I ran PBEsol calculations in Quantum ESPRESSO for 11 sheets that contain oxygen. The table gives their band gap, electron affinity and ionisation energy.

| crystal | band gap (eV) | electron affinity (eV) | ionisation energy (eV) |
|---|---|---|---|
| Rb2O | 0.43 | 1.10 | 1.528 |
| K2O | 0.65 | 1.08 | 1.726 |
| Cs2O | 0.91 | 1.04 | 1.949 |
| Na2O | 1.05 | 1.49 | 2.541 |
| WMoS2O2 | 1.30 | 4.25 | 5.550 |
| InClO | 2.75 | 4.93 | 7.681 |
| MgO | 3.04 | 1.98 | 5.016 |
| ZrMo2O8 | 3.28 | 5.55 | 8.828 |
| PbSO4 | 3.91 | 3.26 | 7.176 |
| SnPHO3 | 4.06 | 2.02 | 6.079 |
| GeSiO3 | 4.34 | 1.57 | 5.912 |

Crystals with a larger electron affinity mostly have a higher ionisation energy as well. It is a tendency, not a strict rule. Compare Rb2O with Cs2O. Rb2O has the larger electron affinity of the two, 1.10 eV against 1.04 eV. Its ionisation energy is still lower, 1.528 eV against 1.949 eV. The ionisation energy of ZrMo2O8 is the highest here, 8.828 eV. The ionisation energy of Rb2O is the lowest, 1.528 eV.